### Crystals that contain fluorine: calculated refractive index, band gap and mean nearest-neighbour distance

Listed are 12 crystals that contain fluorine with their refractive index, band gap and mean nearest-neighbour distance, as calculated by PBEsol in VASP 6.6.1.

```
crystal          structure  long-wavelength refractive index  band gap (eV)  mean nearest-neighbour distance (Å)
LiF               wurtzite                             1.380          7.589                               1.8642
RbO3F                  R3m                             1.616          2.354                               1.8699
Mg2H3F                Imma                             1.808          4.099                               1.9351
ScNbF8                Amm2                             1.684          4.200                               1.9478
LiMgF3                Cmcm                             1.435          7.195                               1.9731
Rb2SiF6              Fm-3m                             1.398          7.274                               1.9960
YScF6                Fm-3m                             1.451          6.807                               2.0337
TiTl2F6              P-3m1                             1.824          3.724                               2.1051
RbZnF3    cubic perovskite                             1.595          3.642                               2.2256
K2InAgF6             Fm-3m                             1.585          1.356                               2.3140
PbF2              P4_12_12                             1.855          4.104                               2.3344
CaAgTeF             P4/nmm                             2.704          1.337                               2.6233
```

The refractive index is highest for CaAgTeF, with 2.704, and lowest for LiF, with 1.380. The band gap and the refractive index tend to move in opposite directions, a larger band gap usually being accompanied by a lower refractive index. One departure from this is found for PbF2 compared with K2InAgF6. The band gap is larger for PbF2 (4.104 eV against 1.356 eV), but the refractive index is higher (1.855 against 1.585). Although the band gap is almost equal for K2InAgF6 and CaAgTeF (1.356 eV against 1.337 eV), the refractive index differs clearly, at 1.585 and 2.704.